Calculated elastic constant C12, birefringence, Debye temperature and static permittivity for crystals that contain oxygen

Below are 11 crystals that contain oxygen with their elastic constant C12, birefringence, Debye temperature and static permittivity, each calculated with PBE using VASP.

```
crystal    structure  C12 (GPa)  birefringence, extraordinary less ordinary index  elastic Debye temperature (K)  static relative permittivity
MgSiO3           R32      144.1                                             0.011                         907.44                         11.15
ZnAl2O4       spinel      146.2                                             0.000                         732.94                          9.34
MgGeO3           R32      120.9                                             0.043                         687.88                         12.21
Li2TaSbO6         R3       47.3                                             0.057                         596.16                         25.93
LuSc2AlO6         R3      147.1                                            -0.072                         562.22                         18.57
Li6CdO4     P4_2/nmc       69.2                                            -0.057                         482.25                         19.64
LaTaGe2O8      I-4m2       52.4                                             0.135                         447.80                         19.73
Ba2TiPbO6      Fm-3m       78.2                                             0.000                         446.80                         62.69
AlPO4            I-4      -28.4                                             0.003                         422.95                          3.78
TiO2          P6_222       59.2                                             0.036                         315.94                          8.50
CsLiCrO4       F-43m       29.7                                             0.000                         251.24                          8.22
```

Where the Debye temperature is higher, the elastic constant C12 is mostly higher as well. Li2TaSbO6 runs against this: its Debye temperature is higher than that of Ba2TiPbO6 (596.16 K against 446.80 K), but its elastic constant C12 is lower (47.3 GPa against 78.2 GPa). The Debye temperature ranges from 251.24 K for CsLiCrO4 to 907.44 K for MgSiO3.